Crystals that contain barium: calculated formation energy and density

Table 1 lists the formation energy and density of 11 crystals that contain barium. I calculated all values with SevenNet-l3i5 in SevenNet.

```
crystal     structure  formation energy (eV/atom)  density (g/cm³)
BaTi2SnO6      P4/mmm                      -2.631            5.819
Ba3SiO          Pm-3m                      -1.172            4.733
BaSr2Zr3O9      P-3m1                      -3.203            5.390
BaMgAs         I4/mmm                      -0.421            3.920
BaRh2As2       I4/mmm                      -0.842            7.446
Ba2Sr3CdO6       Pmm2                      -2.329            5.599
Ba2SrZr3O9       Cmm2                      -3.218            5.673
Ba2Tl2CuO6     I4/mmm                      -1.411            7.662
BaSn2PbO6        Amm2                      -1.772            7.758
BaNi2As2       I4/mmm                      -0.680            6.604
BaSrCl2F2        Imma                      -3.291            4.109
```

The formation energy ranges from -3.291 eV/atom for BaSrCl2F2 to -0.421 eV/atom for BaMgAs. In this table I find no clear relation between the density and the formation energy. Of the crystals in the table, 4 contain strontium. Their formation energy averages -3.010 eV/atom, against -1.276 eV/atom for all others.